### Calculated band gaps of crystals that contain lead

The table lists the band gaps of 11 crystals that contain lead, as calculated with revPBE in Quantum ESPRESSO 7.5. Structural relaxation was carried out in advance with PBE. Mean atomic masses are obtained from the formulas alone and were not calculated.

```
crystal,structure,band gap (eV),mean atomic mass (u)
BaAl2PbO6,P4/mmm,0.0,49.45
Sr2TiPbO6,P4/mmm,0.2,52.63
ZrTiPb2O6,P4mm,1.9,64.95
TiSnPb2O6,P4mm,1.2,67.70
NbInPb2O6,Amm2,2.8,71.81
HfTiPb2O6,P4/mmm,1.7,73.68
HfSn2Pb3O9,P4/mmm,1.6,78.77
CdPbS2,R3m,1.3,95.93
Pb2SeS,R-3m,0.5,131.36
NiHgPb4,I422,0.0,181.35
HgPdPb4,I422,0.0,189.30
```

No systematic connection is found between the band gap and the mean atomic mass of the crystals listed. When the 7 crystals that contain oxygen are taken separately, their mean band gap is 1.3 eV, against 0.5 eV for all others.

Some of these crystals exist only on paper, and calculations of this kind do not show whether all of them can be made.